## Computed band gaps of crystals that contain lead

This table lists the band gaps of 9 crystals that contain lead, as calculated with MN15-L in VASP. Structures used here come from an earlier relaxation with r2SCAN. No calculation is involved in the mean atomic mass, which is taken from the formula.

| crystal | band gap (eV) | mean atomic mass (u) |
|---|---|---|
| IrPb (NiAs type) | 0.00 | 199.7 |
| NbPbO3 (cubic perovskite) | 0.00 | 69.6 |
| BaGe2PbO6 (Fm-3m) | 0.31 | 58.6 |
| PbS (rock salt) | 0.71 | 119.6 |
| Ti2SnPbO6 (I4mm) | 1.48 | 51.8 |
| Mg2PbS3 (P-3m1) | 1.59 | 58.7 |
| PbTiO3 (cubic perovskite) | 2.23 | 60.6 |
| Ta2PbBi2O9 (I4/mmm) | 2.38 | 80.8 |
| PbTiO3 (P4mm) | 2.50 | 60.6 |

There is no clear link between mean atomic mass and band gap among these crystals. Averaged over the 3 crystals that contain titanium, the band gap is 2.07 eV. For the rest it is 0.83 eV. A similar mean atomic mass does not imply a similar band gap: BaGe2PbO6 and Mg2PbS3 have 58.6 u and 58.7 u, but 0.31 eV and 1.59 eV.